Here you will find 6 elemental crystals, each with its Debye temperature, density of states at the Fermi level, electron mean free path at 300 K and Poisson's ratio as calculated in the unnamed code at the r2SCAN level.

```
crystal        elastic Debye temperature (K)  DOS at the Fermi level (states/eV per atom)  electron mean free path at 300 K (nm)  Poisson's ratio
Au (P6_3/mmc)                         136.57                                         0.28                                  27.48             0.44
Ta (bcc)                              260.35                                         1.21                                   3.34             0.35
Mo (bcc)                              467.47                                         0.54                                  13.23             0.30
W (bcc)                               379.14                                         0.35                                  19.30             0.29
Ir (fcc)                              444.98                                         0.90                                   8.52             0.24
Cu (fcc)                              370.69                                         0.29                                  40.04             0.34
```

Cu has the longest electron mean free path at 300 K in the table, at 40.04 nm, and Ta the shortest, at 3.34 nm. Crystals with a higher density of states at the Fermi level mostly have a shorter electron mean free path at 300 K. Cu does not fit this tendency. Its density of states at the Fermi level is higher than that of Au (0.29 states/eV per atom against 0.28 states/eV per atom), yet its electron mean free path at 300 K is longer (40.04 nm against 27.48 nm).